## Table of Fermi velocity, volume per atom and density of states near the Fermi level for elemental crystals

Calculations with vdW-DF3-opt1 in Quantum ESPRESSO 7.5 gave the Fermi velocity, volume per atom and density of states near the Fermi level of 7 elemental crystals, which are collected in the table below.

| crystal | structure | mean Fermi velocity (×10⁵ m/s) | volume per atom (Å³) | DOS within 0.2 eV of the Fermi level (states/eV per atom) |
|---|---|---|---|---|
| Pt | fcc | 4.242 | 15.21 | 1.835 |
| Rh | I4/mmm | 5.272 | 14.05 | 1.495 |
| W | fcc | 4.982 | 16.11 | 1.258 |
| Ir | I4/mmm | 6.617 | 14.67 | 1.192 |
| Pt | I4/mmm | 6.557 | 15.38 | 1.125 |
| Ru | hcp | 6.483 | 13.46 | 0.813 |
| Sb | fcc | 13.379 | 26.93 | 0.719 |

The largest volume per atom in the table was that of Sb (26.93 Å³), and the smallest was that of Ru (13.46 Å³). Within this table, the volume per atom showed no consistent dependence on the Fermi velocity.